Calculated effective hole mass, elastic constant C13 and static permittivity of crystals of space group I-4

This page collects effective hole mass, elastic constant C13 and static permittivity for 8 crystals of space group I-4. All values come from PBEsol calculations in the unnamed plane-wave code.

```
crystal    hole mass (mₑ)  C13 (GPa)  static relative permittivity
GaCuSiSe4             0.3       37.5                            11
Al4GaAs5              0.2       53.5                            12
Si4SnC5               0.5      129.8                            11
Cd2SiGeP4             0.2       62.2                            14
AlAgSiS4              1.3       39.2                             8
Li2GaInS4             0.6       38.1                             8
Ga5AsP4               0.2       57.8                            13
Mg2GeSnP4             0.3       53.7                            12
```

The 3 crystals that contain phosphorus have a mean static permittivity of 13, the others one of 10. In most cases, a higher static permittivity goes together with a smaller effective hole mass.